The band gap and volume per atom given below for 10 crystals that contain cadmium come from calculations with vdW-DF3-opt2 in Quantum ESPRESSO 7.5. Unlike the other columns, the mean atomic mass comes straight from the chemical formula and was not calculated.

| crystal | mean atomic mass (u) | band gap (eV) | volume per atom (Å³) |
|---|---|---|---|
| GaCd2AgSe2S2 (Fmm2) | 78.1 | 0.58 | 24.902 |
| CdAg2SnTe4 (I-42m) | 119.7 | 0.00 | 33.542 |
| HgCdSe2 (P-4m2) | 117.7 | 0.00 | 29.469 |
| In2CdSiAs4 (I-42m) | 83.7 | 0.00 | 26.605 |
| Cd3Te2Se (P-3m1) | 111.9 | 0.00 | 26.029 |
| Zn2CdS3 (Imm2) | 56.6 | 1.46 | 21.264 |
| AlCd2Cu5 (I4/mmm) | 71.2 | 0.00 | 13.951 |
| CdAg2SiTe4 (I-42m) | 108.3 | 0.16 | 31.229 |
| GaCd2AgSe4 (I-42m) | 89.8 | 0.30 | 26.606 |
| ZnCdO2 (P4/mmm) | 52.4 | 0.00 | 11.794 |

The volume per atom is largest for CdAg2SnTe4 (33.542 Å³) and smallest for ZnCdO2 (11.794 Å³). The volume per atom tends to follow the mean atomic mass, being larger for most crystals whose mean atomic mass is higher. Cd3Te2Se and GaCd2AgSe4 go against this tendency: with a mean atomic mass of 111.9 u, Cd3Te2Se exceeds GaCd2AgSe4 (89.8 u) in this respect, yet its volume per atom, 26.029 Å³, is smaller than that of GaCd2AgSe4, 26.606 Å³. Taken as a group, the 3 crystals that contain tellurium average 30.267 Å³ in volume per atom, against 22.084 Å³ for all other entries. These calculations do not establish that all the crystals can be made, and some of them exist only on paper.